Films with (010) faces that contain silicon: work function and density of states near the Fermi level

So what we're looking at is work function and density of states near the Fermi level for 8 films with (010) faces that contain silicon, all calculated with r2SCAN+rVV10 in VASP 6.6.1. Before these calculations, the crystal structures had already been relaxed with PBEsol.

| crystal | crystal structure | film | work function (eV) | DOS within 0.2 eV of the Fermi level (states/eV per atom) |
|---|---|---|---|---|
| ZrIr2MoSi2(010) | Pmc2_1 | 7.2 Å | 4.021 | 0.78 |
| TiNbSi4(010) | P2_1/m | 7.1 Å | 4.479 | 0.38 |
| VWSi4(010) | Cmmm | 7.8 Å | 4.459 | 0.60 |
| WMo3Si8(010) | Immm | 7.8 Å | 4.643 | 0.45 |
| HfTiSi2(010) | – | 8 Å, Hf at the surface | 3.619 | 0.64 |
| VW2Si6(010) | Immm | 11.7 Å | 4.576 | 0.57 |
| NbWSi2Ge2(010) | Cm | 8.2 Å | 4.758 | 0.56 |
| WMoSi4(010) | Cmmm | 15.6 Å | 4.654 | 0.21 |

- If you sort by density of states near the Fermi level, the work function mostly goes down, so a higher density of states near the Fermi level tends to come with a smaller work function.
- If you compare NbWSi2Ge2(010) with TiNbSi4(010), it goes against the trend. NbWSi2Ge2(010) has the higher density of states near the Fermi level (0.56 states/eV per atom against 0.38 states/eV per atom), and still its work function (4.758 eV) is larger than that of TiNbSi4(010) (4.479 eV).
- Among these crystals, ZrIr2MoSi2(010) has the highest density of states near the Fermi level, 0.78 states/eV per atom, while WMoSi4(010) has the lowest, 0.21 states/eV per atom.